Below are formation energy, net spin moment per atom and mean nearest-neighbour distance of 12 crystals that contain manganese, calculated with PBE using VASP. These results say nothing about whether each crystal can be synthesised, and a few of them exist only on paper.

```
crystal	formation energy (eV/atom)	net moment per atom (μB)	mean nearest-neighbour distance (Å)
NaYMn2O6 (P-6m2)	-1.9753	0.60	2.039
BaSrMnSnO6 (P3m1)	-2.1219	0.30	2.111
Mn3Fe5 (Im-3m)	0.0833	1.72	2.437
Mn2FeNi9 (P4/mmm)	-0.1141	1.25	2.506
CsMn2P2 (I4/mmm)	-0.5126	0.73	2.550
MnFePt (Fmm2)	-0.1166	0.00	2.559
MnNi4Pd2Pt (Pmmm)	-0.0661	0.87	2.605
CaMn2Ga2 (I4/mmm)	-0.1270	1.10	2.642
Mn3Fe2Pt3 (P-4m2)	-0.1003	2.17	2.660
MgMnTe2 (R3m)	-0.4799	1.25	2.761
CaMn2Pb2 (I4/mmm)	0.1571	1.46	2.914
Ba2MnReSb4 (I-4m2)	-0.3277	0.33	3.002
```

- Where the net spin moment per atom is larger, the formation energy is mostly higher as well.
- One exception is CsMn2P2. Its net spin moment per atom is larger than that of MnFePt (0.73 μB vs 0.00 μB), but its formation energy is lower (-0.5126 eV/atom vs -0.1166 eV/atom).
- A further case is MgMnTe2, whose net spin moment per atom of 1.25 μB is larger than the 0.87 μB of MnNi4Pd2Pt, even though its formation energy of -0.4799 eV/atom is lower than the -0.0661 eV/atom of MnNi4Pd2Pt.
- The formation energy ranges from -2.1219 eV/atom for BaSrMnSnO6 to 0.1571 eV/atom for CaMn2Pb2.